**Crystals of three elements: calculated density, net spin moment per atom and formation energy**

Each row of the table below is one of 8 crystals of three elements. The columns give the density, net spin moment per atom and formation energy, which we calculated with PBE in VASP 6.6.1.

```json
[
  {"crystal": "GdCuPb (P6_3/mmc)", "density (g/cm³)": 10.06, "net moment per atom (μB)": 2.4, "formation energy (eV/atom)": -0.3633},
  {"crystal": "GdYP2 (R-3m)", "density (g/cm³)": 5.52, "net moment per atom (μB)": 1.7, "formation energy (eV/atom)": -1.6391},
  {"crystal": "EuCo2As2 (I4/mmm)", "density (g/cm³)": 8.23, "net moment per atom (μB)": 1.7, "formation energy (eV/atom)": -0.6768},
  {"crystal": "AlCo2Ni (P-6m2)", "density (g/cm³)": 7.25, "net moment per atom (μB)": 0.8, "formation energy (eV/atom)": -0.0552},
  {"crystal": "CoNi9Pt2 (Cmmm)", "density (g/cm³)": 11.47, "net moment per atom (μB)": 0.7, "formation energy (eV/atom)": -0.0419},
  {"crystal": "Ta2CrN3 (Immm)", "density (g/cm³)": 12.30, "net moment per atom (μB)": 0.4, "formation energy (eV/atom)": -0.7414},
  {"crystal": "Ta2VO6 (Cmmm)", "density (g/cm³)": 8.09, "net moment per atom (μB)": 0.3, "formation energy (eV/atom)": -2.6254},
  {"crystal": "FeCoB2 (P2_1/m)", "density (g/cm³)": 7.21, "net moment per atom (μB)": 0.3, "formation energy (eV/atom)": -0.3681}
]
```

In this set of crystals, the net spin moment per atom told us little about the formation energy. We saw no clear pattern between them.